15 point defects in crystals that contain carbon are listed below with their density of states near the Fermi level and defect formation energy. All values were calculated with PBE in GPAW.

| crystal | crystal structure | defect | DOS within 0.4 eV of the Fermi level (states/eV per atom) | defect formation energy (eV) |
|---|---|---|---|---|
| HfTa2NbC3 | R3m | Nb-on-Ta antisite (6-fold site), cell of 28 atoms | 0.418 | 0.060 |
| GeSn2C | P-4m2 | Sn interstitial, cell of 33 atoms | 0.237 | 1.950 |
| Si2Ge3C3 | P3m1 | Ge-on-Si antisite (site 1 of 2), cell of 32 atoms | 0.129 | 0.729 |
| Si3C | P3m1 | Si vacancy (site 8 of 9), cell of 35 atoms | 0.171 | -0.136 |
| Ti4CN3 | Cmmm | Ti vacancy (next to 2 C and 4 N), cell of 31 atoms | 0.308 | 4.602 |
| Ta2Nb2CN3 | P3m1 | N-on-C antisite, cell of 32 atoms | 0.274 | -0.945 |
| TaNb2C3 | P-3m1 | Ta-on-Nb antisite, cell of 24 atoms | 0.342 | -0.054 |
| SnGeSiC | P3m1 | Ge vacancy, cell of 35 atoms | 0.147 | 1.680 |
| Si5Ge2SnC4 | P3m1 | Sn-on-Si antisite (site 3 of 5), cell of 36 atoms | 0.205 | 1.782 |
| WSiC2 | P6_3mc | Si interstitial, cell of 33 atoms | 0.360 | 1.380 |
| ZrHfC2 | R-3m | Hf vacancy, +1% biaxial strain in the (0001) plane, cell of 31 atoms | 0.300 | 9.437 |
| Si2GeC | P3m1 | Si-on-Ge antisite (site 1 of 3), cell of 36 atoms | 0.190 | -0.337 |
| Hf2TaNbC4 | P2/m | Hf-on-Nb antisite, cell of 32 atoms | 0.272 | -0.666 |
| HfMoC | Pnma | Hf vacancy, cell of 23 atoms | 0.590 | 4.123 |
| Si8GeC3 | Cm | Si vacancy (site 4 of 8), cell of 35 atoms | 0.155 | -0.016 |

In this set, the defect formation energy is no guide to the density of states near the Fermi level. For the Hf vacancy in ZrHfC2 the defect formation energy is 9.437 eV, the highest defect formation energy listed. For the N-on-C antisite in Ta2Nb2CN3 it is -0.945 eV, the lowest defect formation energy listed. The 4 crystals that contain niobium have a mean defect formation energy of -0.401 eV, the others one of 2.290 eV. Conventions: neutral defects, energies relative to the pure elements for exchanged atoms.